The table below lists the shear modulus, mean nearest-neighbour distance, bulk modulus and formation energy of 13 crystals of space group Immm that contain selenium, all calculated with PET-OMat-S in UPET 0.3.1.

\begin{tabular}{lrrrr}
\hline
crystal & shear modulus (GPa) & mean nearest-neighbour distance (Å) & bulk modulus (GPa) & formation energy (eV/atom) \\
\hline
Al2Se3 & 33 & 2.5323 & 50.1 & -0.701 \\
Sc2Se3 & 28 & 2.7015 & 45.0 & -1.680 \\
Mg2MnSe3 & 39 & 2.7368 & 65.0 & -0.945 \\
Mg2ZnTeSe2 & 33 & 2.7434 & 55.3 & -0.802 \\
Mg5Cd2Se7 & 37 & 2.7715 & 60.7 & -1.006 \\
Lu2Se3 & 27 & 2.7996 & 45.3 & -1.832 \\
ZnCd2TeSe2 & 22 & 2.8218 & 55.5 & -0.359 \\
Mg3Te2Se & 33 & 2.8506 & 49.5 & -0.934 \\
Y2Se3 & 22 & 2.8580 & 41.3 & -1.903 \\
CdPb2Se3 & 20 & 2.9482 & 47.8 & -0.525 \\
Sn3Se2S & 23 & 2.9657 & 50.0 & -0.429 \\
Pb5SeS4 & 25 & 3.0008 & 49.2 & -0.551 \\
SnPb2Se2S & 23 & 3.0071 & 48.0 & -0.509 \\
\hline
\end{tabular}

Among these crystals, SnPb2Se2S has the largest mean nearest-neighbour distance, 3.0071 Å, and Al2Se3 the smallest mean nearest-neighbour distance, 2.5323 Å. There is a general tendency for the mean nearest-neighbour distance to be smaller where the shear modulus is higher. Compared with ZnCd2TeSe2, Pb5SeS4 has a higher shear modulus (25 GPa vs. 22 GPa) and still a larger mean nearest-neighbour distance (3.0008 Å vs. 2.8218 Å), contrary to the trend.